## Distance to the site's neighbours and change in volume per atom of point defects in crystals that contain germanium

We ran r2SCAN in VASP on 9 point defects in crystals that contain germanium. What came out is the distance to the site's neighbours and change in volume per atom you see in the table.

```
crystal     crystal structure                                              defect  mean distance to neighbours (Å)  change in volume (%)
Si4GeSn3                 P3m1                                            8.33% In                           2.5620                −0.115
Li2AuGe                 F-43m                          Pd-doped, cell of 32 atoms                           2.6199                −0.966
SiGe7                     R3m                          Al-doped, cell of 32 atoms                           2.4437                 0.279
Si3Ge3Sn2                P3m1  16.7% Al, −1.5% biaxial strain in the (0001) plane                           2.5272                 1.297
SiGe5N8                   I-4                                             6.25% O                           1.9752                 1.833
Ge5C                    I-4m2                          Al-doped, cell of 30 atoms                           2.5286                 3.765
Ge5SnN8                  R-3m                           O-doped, cell of 28 atoms                           2.1154                 1.469
Nb3Ge                   Pm-3n                          Ga-doped, cell of 32 atoms                           2.8936                 0.121
GeSn2Te2Se               P3m1                                              25% Bi                           3.1859                −0.447
```

- For the change in volume per atom, the two ends are Al-doped Ge5C at 3.765 % and Pd-doped Li2AuGe at −0.966 %.
- The change in volume per atom and the distance to the site's neighbours mostly pull in opposite directions. The crystals with the larger change in volume per atom tend to have the smaller distance to the site's neighbours.
- Here's an exception. The change in volume per atom of Al-doped Ge5C, 3.765 %, is larger than the 0.279 % of Al-doped SiGe7. Even so, the distance to the site's neighbours of Al-doped Ge5C is larger: 2.5286 Å, where Al-doped SiGe7 has 2.4437 Å.